### Results for crystals of space group P-3m1: formation energy and mean nearest-neighbour distance

Below are the formation energy and mean nearest-neighbour distance of 8 crystals of space group P-3m1. None of these values is measured: each was calculated with PBEsol, using GPAW.

```
crystal     formation energy (eV/atom)  mean nearest-neighbour distance (Å)
BaHfP2O8                        -2.876                               1.7001
LiInB2C2                         0.049                               1.9335
Sr3Sc2ZrO9                      -3.002                               2.2085
Al6Ni2Ru                        -0.369                               2.4446
Ca2NCl                          -1.590                               2.5525
Cu2AuBi3                         0.022                               2.7124
LiCd2Ag3                        -0.147                               2.7802
Y3Si2Cl                         -1.029                               2.8161
```

The largest mean nearest-neighbour distance here is that of Y3Si2Cl, 2.8161 Å, and the smallest is found for BaHfP2O8, 1.7001 Å. For this set of crystals, the mean nearest-neighbour distance neither rises nor falls consistently with the formation energy.